**Lead vacancies in crystals that contain oxygen: gap between filled and empty levels and defect formation energy**

This table lists 9 lead vacancies in crystals that contain oxygen. For each one it gives the gap between filled and empty levels and defect formation energy. All values were calculated with PBEsol in Quantum ESPRESSO.

```
crystal,crystal structure,defect,gap between filled and empty levels (eV),defect formation energy (eV)
SnPbO3,cubic perovskite,"Pb vacancy, cell of 39 atoms",0.000,4.44
NbAlPb2O6,Pmm2,"Pb vacancy, cell of 29 atoms",0.371,3.94
Pb3O4,P4_2/mbc,"Pb vacancy (3-fold site), cell of 27 atoms",0.610,2.06
ScTaPb2O6,Amm2,"Pb vacancy, cell of 29 atoms",0.666,3.96
ZrTi2Pb3O9,Cm,"Pb vacancy (5-fold site), cell of 29 atoms",0.000,4.75
BaPbO3,Imma,"Pb vacancy, cell of 29 atoms",0.000,8.10
ZrTiPb2O6,Pmm2,"Pb vacancy, cell of 29 atoms",1.141,3.83
WMoPb2O8,I-4,"Pb vacancy (site 1 of 2), cell of 23 atoms",0.420,5.20
PbTiO3,P4mm,"Pb vacancy, +2% biaxial strain in the (001) plane, cell of 39 atoms",0.000,4.53
```

Now compare the defect formation energy with the gap between filled and empty levels. A higher defect formation energy mostly comes with a smaller gap between filled and empty levels. But look at the Pb vacancy in WMoPb2O8 and the Pb vacancy in SnPbO3. The Pb vacancy in WMoPb2O8 has the higher defect formation energy, 5.20 eV against 4.44 eV. Yet its gap between filled and empty levels is larger: 0.420 eV against 0.000 eV.

All defects here carry no charge. The energies assume atoms are exchanged with the pure elements.